**Results for crystals that contain aluminium: formation energy, volume per atom, Debye temperature and longitudinal speed of sound**

We calculated the formation energy, volume per atom, Debye temperature and longitudinal speed of sound of 7 crystals that contain aluminium with MACE-MPA-0, using MACE, and the results are given below.

| crystal | structure | formation energy (eV/atom) | volume per atom (Å³) | elastic Debye temperature (K) | longitudinal speed of sound (km/s) |
|---|---|---|---|---|---|
| AlGaBN3 | P3m1 | -0.74 | 9.39 | 715.87 | 8.7 |
| YScAl2O6 | P-3m1 | -3.38 | 11.31 | 671.69 | 8.3 |
| YScAl2N4 | P1 | -1.37 | 11.37 | 655.94 | 7.3 |
| Al2In2AsP3 | Pm | -0.37 | 24.12 | 337.70 | 5.6 |
| Al4Sb2AsP | I-4 | -0.33 | 25.40 | 332.10 | 5.4 |
| AlAgRhRu | F-43m | -0.06 | 14.90 | 315.27 | 4.9 |
| Al2Ga4SbAs5 | P3m1 | -0.35 | 24.53 | 291.65 | 4.8 |

Where the longitudinal speed of sound was higher, the formation energy was usually lower. One exception was AlGaBN3: its longitudinal speed of sound was higher than that of YScAl2O6 (8.7 km/s against 8.3 km/s), yet its formation energy was higher (-0.74 eV/atom against -3.38 eV/atom). Of all entries, the formation energy was highest for AlAgRhRu (-0.06 eV/atom) and lowest for YScAl2O6 (-3.38 eV/atom).